Density of states near the Fermi level and maximum atomic spin moment of crystals of space group P4mm

Below are 14 crystals of space group P4mm with their density of states near the Fermi level and maximum atomic spin moment. All values were calculated with PBEsol using SIESTA. The geometries used were relaxed with PBE in advance.

```
crystal	DOS within 0.2 eV of the Fermi level (states/eV per atom)	max. spin moment of an atom (μB)
SrMn2Si2	0.59	2.22
Al2CoPtRu2	0.80	1.33
Fe2Pd3Pt3	0.91	3.37
Fe2CoNi	1.03	2.53
FeNi	0.75	2.69
FeCo2Pd	0.87	2.82
VSi2BiS2	0.51	1.00
FePdRh2	1.45	2.92
Cd3CoAgAu3	0.56	1.52
Mn2Fe2Ni5Pt	1.01	3.36
TiVMnCo	0.90	0.69
Fe2Ag3Pd3	1.30	3.38
FeCo3Ni3Pt	1.13	2.78
Fe2Ni3Ag3	1.16	3.15
```

The density of states near the Fermi level of FePdRh2 is the highest in the table, at 1.45 states/eV per atom, and that of VSi2BiS2 the lowest, at 0.51 states/eV per atom. The density of states near the Fermi level and the maximum atomic spin moment broadly move together: crystals with a higher density of states near the Fermi level generally have a larger maximum atomic spin moment.

For TiVMnCo and SrMn2Si2 the order is different: TiVMnCo has the higher density of states near the Fermi level (0.90 states/eV per atom versus 0.59 states/eV per atom), while its maximum atomic spin moment (0.69 μB) is smaller than that of SrMn2Si2 (2.22 μB). The density of states near the Fermi level is almost equal for Fe2Pd3Pt3 and TiVMnCo, at 0.91 states/eV per atom and 0.90 states/eV per atom, yet their maximum atomic spin moment differs clearly, 3.37 μB against 0.69 μB. Averaged over the 9 crystals that contain iron, the density of states near the Fermi level is 1.07 states/eV per atom. The remaining crystals average 0.67 states/eV per atom.